The table lists the minimum direct gap and effective hole mass of 9 crystals that contain oxygen, calculated with AM05 in SIESTA 5.4.2. The geometries come from a prior relaxation with r2SCAN.

```
crystal     structure  minimum direct gap (eV)  hole mass (mₑ)
Ba3Ta2SnO9   P6_3/mmc                      2.4             0.9
Ba3In2O6       I4/mmm                      1.5             1.2
Bi2O3          P2_1/c                      2.5             1.2
LiLaNb2O7       I-4m2                      1.7             1.5
Zr3HfO8          C2/m                      3.5             2.2
ZrHfTi2O8        Cmm2                      2.4             2.2
La2ScAlO6       P-6m2                      3.3             2.3
WPbO4           P2_13                      4.4             4.2
Ba2MgGe2O7    P-42_1m                      3.9             6.8
```

The largest minimum direct gap in the table belongs to WPbO4 (4.4 eV), the smallest minimum direct gap to Ba3In2O6 (1.5 eV). Crystals with a larger minimum direct gap tend to have a larger effective hole mass as well. Compared with Ba3In2O6, Ba3Ta2SnO9 has a larger minimum direct gap (2.4 eV versus 1.5 eV) and yet a smaller effective hole mass (0.9 mₑ versus 1.2 mₑ).